Calculated values of distance to the site's neighbours and change in volume per atom are given for 12 point defects in crystals that contain platinum. All calculations were carried out in the unnamed code at the HSE06 level.

| crystal | crystal structure | defect | mean distance to neighbours (Å) | change in volume (%) |
|---|---|---|---|---|
| Sc4GaPt3 | R-3m | Si-doped, cell of 32 atoms | 3.03 | -0.34 |
| PtSi | Pnma | Cu-doped, cell of 32 atoms | 2.63 | -0.51 |
| AlCu3Pt4 | I4/mmm | Au-doped, cell of 32 atoms | 2.72 | 0.59 |
| V3Pt | Pm-3n | 8.33% Hf | 2.85 | 3.88 |
| Pt5Rh | P4/mmm | Pd-doped, cell of 54 atoms | 2.75 | -0.06 |
| CuPt7 | Fm-3m | Ni-doped, cell of 32 atoms | 2.70 | -0.93 |
| Ca2PtO4 | Pbam | S-doped, cell of 28 atoms | 2.27 | 4.55 |
| Pt2Si | P-62m | 5.56% Ni | 2.72 | -0.91 |
| PtMo3 | Pm-3n | Cu-doped, cell of 32 atoms | 2.72 | -0.61 |
| LaGa2PtIr | Cmme | Ge-doped, cell of 30 atoms | 2.47 | -0.22 |
| AgPtBi2 | P-3m1 | Mg-doped, cell of 36 atoms | 2.87 | -1.02 |
| Zr2PtIr3Si4 | P-4m2 | Hf-doped, cell of 30 atoms | 3.10 | -0.12 |

In this table, the distance to the site's neighbours does not follow the change in volume per atom in any clear way.